This table lists 10 crystals of three elements together with their volume per atom and formation energy, each computed with AM05 as implemented in ABINIT 10.8.3.

```
crystal                volume per atom (Å³)  formation energy (eV/atom)
TaIrGe (half-Heusler)                  17.6                      -0.567
TaIrSi (half-Heusler)                  17.0                      -0.715
Mg2TeSe (R3m)                          30.0                      -0.977
HfSiC2 (P3m1)                          12.9                      -0.024
Al3AsP2 (Imm2)                         21.3                      -0.487
Al5As2P3 (I-4m2)                       21.5                      -0.477
TaIrSn (half-Heusler)                  19.5                      -0.485
HfSiC2 (R3m)                           12.9                       0.011
Zn2TeSe (R3m)                          25.4                      -0.512
Ca2TeSe (R3m)                          39.0                      -1.523
```

On the whole, the data show an inverse tendency, with a smaller volume per atom mostly found alongside a higher formation energy. Comparing Al5As2P3 with TaIrSi illustrates a departure from the trend. With a formation energy of -0.477 eV/atom against -0.715 eV/atom, Al5As2P3 might be expected to follow the pattern, yet its volume per atom of 21.5 Å³ is larger than the 17.0 Å³ found for TaIrSi. A second counter-example is provided by Al3AsP2 and TaIrGe, where Al3AsP2 has the higher formation energy (-0.487 eV/atom and -0.567 eV/atom, respectively) but its volume per atom is larger (21.3 Å³ and 17.6 Å³, respectively). The series TaIrSi 17.0 Å³, TaIrGe 17.6 Å³, TaIrSn 19.5 Å³ differs only in one element, taken from successive rows of the same group, and shows a steady increase in the volume per atom.